For 7 crystals that contain phosphorus, the Debye temperature and formation energy were calculated with HSE06 in the unnamed code and collected in the table below.

| crystal | structure | elastic Debye temperature (K) | formation energy (eV/atom) |
|---|---|---|---|
| AlB2SbAsP | Cm | 534.84 | −0.0130 |
| MoP2 | C2/m | 642.88 | −0.5766 |
| CrMoP2 | P-6m2 | 706.53 | −0.3774 |
| GaPd5P | P4/mmm | 356.29 | −0.7577 |
| Al3CuP2S2 | P-4m2 | 472.20 | −0.8462 |
| Mo3As2P | P-62c | 532.74 | −0.4349 |
| Ga2CuPSeS | C222_1 | 354.00 | −0.6163 |

Of the crystals listed, AlB2SbAsP had the highest formation energy, −0.0130 eV/atom, and Al3CuP2S2 had the lowest formation energy, −0.8462 eV/atom. The crystals with the higher Debye temperature generally also had the higher formation energy. An exception was Al3CuP2S2: its Debye temperature of 472.20 K was higher than the 354.00 K of Ga2CuPSeS, yet its formation energy, −0.8462 eV/atom, was lower than that of Ga2CuPSeS, −0.6163 eV/atom. The calculations did not settle whether each of these crystals can be made. Some of them exist only on paper.